### Maximum gap near the Fermi level and outward shift of the neighbours of point defects in crystals that contain nitrogen

Below are the maximum gap near the Fermi level and outward shift of the neighbours for 11 point defects in crystals that contain nitrogen. All values were calculated with PBE using VASP.

```json
[
  {"crystal": "B2PN", "crystal structure": "P-4m2", "defect": "B vacancy, cell of 31 atoms", "max. gap near the Fermi level (eV)": 0.285, "mean outward shift of neighbours (Å)": 0.040},
  {"crystal": "Sc4AlIn2N7", "crystal structure": "R3m", "defect": "N vacancy (site 4 of 7), cell of 41 atoms", "max. gap near the Fermi level (eV)": 0.344, "mean outward shift of neighbours (Å)": 0.096},
  {"crystal": "Ge3Sn3N8", "crystal structure": "R3", "defect": "Ge-on-Sn antisite, cell of 28 atoms", "max. gap near the Fermi level (eV)": 0.351, "mean outward shift of neighbours (Å)": -0.167},
  {"crystal": "Si2GeSn3N8", "crystal structure": "Pm", "defect": "Ge-on-Sn antisite (site 3 of 3), cell of 28 atoms", "max. gap near the Fermi level (eV)": 1.128, "mean outward shift of neighbours (Å)": -0.152},
  {"crystal": "ScAlGaN3", "crystal structure": "P3m1", "defect": "Ga-on-Al antisite, cell of 24 atoms", "max. gap near the Fermi level (eV)": 1.325, "mean outward shift of neighbours (Å)": 0.038},
  {"crystal": "Al2GaInN4", "crystal structure": "P-42m", "defect": "In-on-Al antisite, cell of 32 atoms", "max. gap near the Fermi level (eV)": 1.565, "mean outward shift of neighbours (Å)": 0.218},
  {"crystal": "MgZnSi2N4", "crystal structure": "Pc", "defect": "N vacancy (site 4 of 4), cell of 31 atoms", "max. gap near the Fermi level (eV)": 1.678, "mean outward shift of neighbours (Å)": 0.024},
  {"crystal": "InAlN2", "crystal structure": "Pmc2_1", "defect": "N vacancy (site 1 of 2), cell of 31 atoms", "max. gap near the Fermi level (eV)": 1.917, "mean outward shift of neighbours (Å)": 0.019},
  {"crystal": "Al2GaN3", "crystal structure": "Cmc2_1", "defect": "N vacancy (next to 4 Al), cell of 23 atoms", "max. gap near the Fermi level (eV)": 2.259, "mean outward shift of neighbours (Å)": -0.018},
  {"crystal": "Si2GeN4", "crystal structure": "Pm", "defect": "Si vacancy (site 4 of 4), cell of 27 atoms", "max. gap near the Fermi level (eV)": 2.317, "mean outward shift of neighbours (Å)": 0.346},
  {"crystal": "AlBN2", "crystal structure": "–", "defect": "B-on-Al antisite, sheet, cell of 32 atoms", "max. gap near the Fermi level (eV)": 3.333, "mean outward shift of neighbours (Å)": -0.244}
]
```

The Si vacancy in Si2GeN4 has the largest outward shift of the neighbours in the table, 0.346 Å, and the B-on-Al antisite in AlBN2 the smallest, −0.244 Å. For these crystals, the outward shift of the neighbours does not follow the maximum gap near the Fermi level in any clear way.